**Selenium-doped crystals that contain sulfur: distance to the site's neighbours and gap between filled and empty levels**

The table lists the distance to the site's neighbours and gap between filled and empty levels of 13 selenium-doped crystals that contain sulfur, calculated with r2SCAN in VASP.

| crystal | crystal structure | defect | mean distance to neighbours (Å) | gap between filled and empty levels (eV) |
|---|---|---|---|---|
| CdS2 | Pa-3 | Se-doped, cell of 24 atoms | 2.2173 | 1.5 |
| ZnS | zinc blende | Se-doped, cell of 32 atoms | 2.4275 | 2.6 |
| ZnGaPS | R3m | Se-doped, cell of 28 atoms | 2.4548 | 2.3 |
| MgZn5Te3S3 | P3m1 | Se-doped, cell of 36 atoms | 2.5204 | 1.0 |
| Li3NbS4 | P-43m | Se-doped, cell of 32 atoms | 2.5883 | 3.1 |
| Pt2SnS6 | – | Se-doped, sheet, cell of 27 atoms | 2.6209 | 1.6 |
| GeSnTeS | R3m | Se-doped, cell of 28 atoms | 2.6237 | 0.6 |
| MgCd5S6 | P3m1 | Se-doped, cell of 36 atoms | 2.6347 | 1.7 |
| Cd5Te4S | R3m | Se-doped, cell of 30 atoms | 2.6713 | 0.7 |
| HfS2 | – | Se-doped, sheet, cell of 36 atoms | 2.6720 | 1.6 |
| ZrSn3S8 | R-3m | Se-doped, cell of 24 atoms | 2.6790 | 1.0 |
| Zr3HfSi4S4 | I4mm | Se-doped, cell of 24 atoms | 2.7508 | 0.0 |
| BaNa2S2 | P-3m1 | Se-doped, cell of 30 atoms | 3.0530 | 3.5 |

At 3.5 eV, the gap between filled and empty levels of Se-doped BaNa2S2 is the largest in the table. At 0.0 eV, that of Se-doped Zr3HfSi4S4 is the smallest. No clear link between gap between filled and empty levels and distance to the site's neighbours appears in these data.